For 6 point defects in crystals that contain antimony we tabulate the defect formation energy and gap between filled and empty levels. These are computed results, obtained with PBEsol using Quantum ESPRESSO 7.5.

```
crystal      crystal structure                                             defect  defect formation energy (eV)  gap between filled and empty levels (eV)
AlInSbP                   Pmm2                 P-on-Al antisite, cell of 32 atoms                          1.84                                     0.292
IrSb3                     Im-3                Ir-on-Sb antisite, cell of 32 atoms                          4.26                                     0.085
Al2SbAs                     Cm  As-on-Sb antisite (site 3 of 3), cell of 24 atoms                         −0.68                                     0.754
Al8Sb3AsP4                 R3m                       Sb vacancy, cell of 31 atoms                          2.84                                     0.000
GaInSbP                   Pmm2                  Li interstitial, cell of 33 atoms                         −0.35                                     0.000
Al2In2SbAs3                R3m                Al-on-Sb antisite, cell of 32 atoms                          0.95                                     0.000
```

In this table there is no clear relation between the gap between filled and empty levels and the defect formation energy.

The energies below are for neutral defects, where atoms are exchanged with the pure elements.